### Crystals of space group R-3m: density of states near the Fermi level, density and mean nearest-neighbour distance

For 7 crystals of space group R-3m, the density of states near the Fermi level, density and mean nearest-neighbour distance given here were calculated with PBE, using CP2K.

| crystal | DOS within 0.2 eV of the Fermi level (states/eV per atom) | density (g/cm³) | mean nearest-neighbour distance (Å) |
|---|---|---|---|
| V2CN | 0.56 | 5.973 | 2.05 |
| Ta2Nb2WC5 | 0.37 | 11.887 | 2.22 |
| Zr3TiN4 | 0.34 | 6.820 | 2.25 |
| Zr4WC5 | 0.23 | 8.188 | 2.29 |
| NiRuSi4 | 0.35 | 5.248 | 2.38 |
| NaSn2As2 | 0.34 | 5.033 | 2.81 |
| MgSn3S4 | 0.02 | 4.446 | 2.84 |

In general, a larger mean nearest-neighbour distance goes together with a lower density of states near the Fermi level in this set, although the relation is not strict. An exception is NiRuSi4 compared with Zr3TiN4: its mean nearest-neighbour distance is larger, 2.38 Å against 2.25 Å, yet its density of states near the Fermi level, 0.35 states/eV per atom, is higher than the 0.34 states/eV per atom of Zr3TiN4. At the upper end of the density of states near the Fermi level values stands V2CN, with 0.56 states/eV per atom. At the lower end stands MgSn3S4, with 0.02 states/eV per atom.